**The bulk modulus, minimum direct gap, Debye temperature and Poisson's ratio of crystals that contain germanium**

This table gives calculated values of the bulk modulus, minimum direct gap, Debye temperature and Poisson's ratio for 8 crystals that contain germanium, with every calculation done in the unnamed code at the r2SCAN level.

| crystal | structure | bulk modulus (GPa) | minimum direct gap (eV) | elastic Debye temperature (K) | Poisson's ratio |
|---|---|---|---|---|---|
| GeTe | rock salt | 52.41 | 0.18 | 296.0 | 0.16 |
| SiGe7 | Pmn2_1 | 75.00 | 0.25 | 396.6 | 0.19 |
| Zn2Ge2Sb3P | C2 | 58.80 | 0.45 | 289.1 | 0.25 |
| TiGeO4 | Cmmm | 240.91 | 1.71 | 784.8 | 0.27 |
| ZrGeO4 | I-4m2 | 188.83 | 4.08 | 492.1 | 0.36 |
| Mg4SiGeO8 | F-43m | 183.40 | 4.84 | 839.9 | 0.24 |
| ZrHfGe2O8 | I-4 | 233.24 | 4.86 | 571.3 | 0.31 |
| MgGeO3 | R-3 | 188.30 | 4.99 | 723.5 | 0.26 |

The minimum direct gap ranges from 0.18 eV for GeTe, which has the smallest minimum direct gap, up to 4.99 eV for MgGeO3, which has the largest minimum direct gap. In most cases, the crystals with a larger minimum direct gap are also the ones whose Debye temperature is higher, so the two properties tend to rise together. When ZrHfGe2O8 and TiGeO4 are compared, the tendency is reversed: ZrHfGe2O8 has the larger minimum direct gap, 4.86 eV against 1.71 eV, yet its Debye temperature is lower, 571.3 K against 784.8 K. With a minimum direct gap of 4.84 eV, Mg4SiGeO8 is very close to ZrHfGe2O8 at 4.86 eV, yet the Debye temperature of Mg4SiGeO8 is 839.9 K compared with 571.3 K for ZrHfGe2O8.